## Calculated bulk modulus and elastic constant C13 for crystals of space group I4mm

Calculated with MACE-MPA-0 in MACE, the bulk modulus and elastic constant C13 of 8 crystals of space group I4mm are listed here.

| crystal | bulk modulus (GPa) | C13 (GPa) |
|---|---|---|
| ScIrSi3 | 136 | 118 |
| Hf3TiCN3 | 287 | 148 |
| LaSmCuO4 | 130 | 70 |
| InNiCu | 117 | 106 |
| Fe2CoNi2 | 166 | 151 |
| YBiTeO2 | 77 | 47 |
| ScBiTeO2 | 79 | 47 |
| LaBiTeO2 | 75 | 47 |

For the 4 crystals that contain oxygen, the elastic constant C13 averages 53 GPa. The remaining crystals average 131 GPa. Broadly, elastic constant C13 rises with bulk modulus. An exception is Hf3TiCN3. Its bulk modulus, 287 GPa, is higher than that of Fe2CoNi2, 166 GPa, but its elastic constant C13, 148 GPa, is lower than the 151 GPa of Fe2CoNi2.